Calculations with G0W0@PBE in VASP 6.6.1 give the minimum direct gaps of the 6 crystals of space group P2_1/m shown in the table. The crystal structures were relaxed beforehand with r2SCAN+D3(BJ). Note on the columns: the mean atomic mass is obtained from the formula, not from the calculations.

```
crystal	mean atomic mass (u)	minimum direct gap (eV)
AgCNO	37.5	5.0
ZrS3	46.9	2.1
W2SeS3	90.5	1.9
Mo2SeS3	61.2	1.8
WMoSe3S	91.5	1.7
TiS3	36.0	1.0
```

The minimum direct gap is largest for AgCNO and smallest for TiS3, at 5.0 eV and 1.0 eV respectively. Plotting the minimum direct gap against the mean atomic mass for these entries gives no recognizable trend.